We calculated the formation energy and volume per atom of 6 crystals of space group P6_3mc that contain tellurium with PET-OMat-S+D3(BJ), using UPET 0.3.1, and collected the results in the table.

```
crystal,formation energy (eV/atom),volume per atom (Å³)
ZnPbTe2,-0.175,34.09
GaInTe2,-0.281,32.52
ZnTe,-0.387,28.21
Ga2TeSe,-0.408,27.25
MoTeSe,-0.461,21.79
MoTeS,-0.607,20.29
```

Start with the extremes: the volume per atom is largest for ZnPbTe2, at 34.09 Å³, and smallest for MoTeS, at 20.29 Å³. Try sorting by formation energy and then by volume per atom: both give exactly the same order.